The table lists the elastic constant C11 and mean nearest-neighbour distance of 12 crystals that contain molybdenum. All values were calculated with PET-OMat-S+D3(BJ) in UPET 0.3.1.

\begin{tabular}{lrrr}
\hline
crystal & structure & C11 (GPa) & mean nearest-neighbour distance (Å) \\
\hline
Mo4Te2Se3S3 & P3m1 & 176 & 2.51 \\
WMoSe2S2 & P-6m2 & 203 & 2.47 \\
WMo3S8 & P-6m2 & 218 & 2.40 \\
MoSeS & P-3m1 & 189 & 2.44 \\
WMoTe4 & P-6m2 & 127 & 2.72 \\
NaLaMgMoO6 & F-43m & 259 & 2.09 \\
WMoTe2S2 & P-6m2 & 177 & 2.57 \\
TaVMo2O11 & R3m & 152 & 1.78 \\
ZrMo2O8 & P-3m1 & 89 & 1.78 \\
MoSeS & R3m & 195 & 2.44 \\
WMoTe2Se2 & P-6m2 & 157 & 2.63 \\
V2WMoO10 & P-4 & 106 & 1.75 \\
\hline
\end{tabular}

In mean nearest-neighbour distance, WMoTe4 leads the table with 2.72 Å. V2WMoO10 comes last with 1.75 Å. Knowing the elastic constant C11 of a crystal in this table says little about its mean nearest-neighbour distance.